For 11 crystals of space group Cmcm, the density, density of states near the Fermi level and mean nearest-neighbour distance were calculated with PBE. The calculations were done in VASP 6.6.1. The table shows the results. The mean atomic mass is not a calculated result. It follows directly from the chemical formula.

```
crystal  density (g/cm³)  DOS within 0.2 eV of the Fermi level (states/eV per atom)  mean nearest-neighbour distance (Å)  mean atomic mass (u)
CeNiSi2             6.23                                                        1.1                               2.5011                  63.7
Ti3Sn               6.06                                                        1.0                               2.8346                  65.6
Zr3AlN              5.95                                                        0.6                               2.3990                  62.9
YTlGe               8.24                                                        0.5                               3.0201                 122.0
CoPbSO              7.29                                                        0.5                               2.2387                  78.5
YRe2SiC            10.60                                                        0.4                               2.2110                 100.3
TaSi2               8.65                                                        0.4                               2.5315                  79.0
AuPdSi2             9.10                                                        0.4                               2.5319                  89.9
AgPdSi2             6.78                                                        0.4                               2.5333                  67.6
InCd2N              7.06                                                        0.3                               2.4734                  88.4
Li2Al               1.38                                                        0.3                               2.7041                  13.6
```

YRe2SiC has a density of 10.60 g/cm³. This is the highest density in the table. Li2Al has the lowest density, at 1.38 g/cm³. Crystals with a higher density tend to have a higher mean atomic mass as well. This is a general trend and not a strict rule.

The trend does not hold for AuPdSi2 and YTlGe. AuPdSi2 has a density of 9.10 g/cm³, while YTlGe has 8.24 g/cm³. However, AuPdSi2 has a mean atomic mass of 89.9 u, which is lower than the 122.0 u of YTlGe. Heavier atoms would make YTlGe denser. Its atoms, however, take up more room than those of AuPdSi2. The volumes per atom are 24.593 Å³ and 16.410 Å³. Because density is mean atomic mass divided by volume per atom, YTlGe ends up less dense. The 5 crystals that contain silicon have a mean density of 8.27 g/cm³. The other crystals have a mean density of 6.00 g/cm³.